Single layers that contain tellurium: mean nearest-neighbour distance and minimum direct gap

Using VASP 6.6.1 with r2SCAN, we calculated the mean nearest-neighbour distance and minimum direct gap of 10 single layers that contain tellurium. The results are tabulated here.

```
crystal,mean nearest-neighbour distance (Å),minimum direct gap (eV)
TiPtTe2Se2,2.5742,0.36
Zr3Te2Se3S,2.6961,0.44
GaBi2SbTe6,2.9117,0.81
ScSbTeSe2,2.8170,0.86
ScBiSb2Te6,2.9632,1.30
Sc2GeTe4,2.9008,1.37
ScAsTeSe2,2.7292,1.39
W2TeS3,2.4582,1.69
AlTe,2.6151,2.18
AsTeCl,2.7411,2.28
```

Within this table, minimum direct gap gives little indication of mean nearest-neighbour distance. The largest mean nearest-neighbour distance in the table belongs to ScBiSb2Te6 (2.9632 Å), the smallest to W2TeS3 (2.4582 Å).